Table of density, shear modulus, formation energy and volume per atom for crystals of space group P4/mmm that contain oxygen

All entries in the table come from MACE-MPA-0 calculations in MACE 0.3.16 and give the density, shear modulus, formation energy and volume per atom of 10 crystals of space group P4/mmm that contain oxygen.

```
crystal     density (g/cm³)  shear modulus (GPa)  formation energy (eV/atom)  volume per atom (Å³)
ZrTiPb2O6              7.87                78.98                      -2.475                 13.70
Ba2TaPbO6              7.80                55.68                      -2.533                 16.16
Ba2CaHf3O9             7.59                89.07                      -3.486                 14.50
Ba2TaAsO6              7.10                65.03                      -2.615                 14.64
CaHfAl2O6              6.13               117.19                      -3.041                  9.98
Ba2CaPbO               5.78                22.99                      -1.422                 30.89
NaLaZr2O6              5.09                69.29                      -3.255                 14.37
Ca2CuSbO4              4.83                36.88                      -1.832                 14.15
SrTiAl2O6              4.68               104.40                      -2.747                 10.13
RbK2AuO                4.04                10.45                      -0.778                 30.93
```

Across the table, a larger volume per atom generally occurs with a lower shear modulus. Exceptions exist. One is Ba2CaHf3O9, whose volume per atom of 14.50 Å³ is larger than the 14.15 Å³ of Ca2CuSbO4, while its shear modulus of 89.07 GPa is higher than the 36.88 GPa of Ca2CuSbO4. Of all entries, CaHfAl2O6 has the highest shear modulus, at 117.19 GPa, and RbK2AuO the lowest shear modulus, at 10.45 GPa.